Computed density of states near the Fermi level, density and lattice parameter a of crystals of space group P4/nmm that contain germanium

Using r2SCAN in VASP 6.6.1, we calculated the density of states near the Fermi level, density and lattice parameter a of 6 crystals of space group P4/nmm that contain germanium, which the table below summarizes.

```
crystal   DOS within 0.2 eV of the Fermi level (states/eV per atom)  density (g/cm³)  a (Å)
VPdGe                                                         0.905             8.57   3.67
NbPdGe                                                        0.656             9.01   3.84
PdIrGe                                                        0.621            13.01   3.89
TaPdGe                                                        0.619            11.81   3.87
Mg2Ge                                                         0.245             3.32   4.19
CaBe2Ge2                                                      0.121             4.26   4.01
```

Of the crystals in the table, Mg2Ge has the largest lattice parameter a (4.19 Å) and VPdGe the smallest lattice parameter a (3.67 Å). The density of states near the Fermi level mostly decreases as the lattice parameter a increases. PdIrGe departs from this trend. Its lattice parameter a is larger than that of TaPdGe (3.89 Å against 3.87 Å), yet its density of states near the Fermi level is higher (0.621 states/eV per atom against 0.619 states/eV per atom).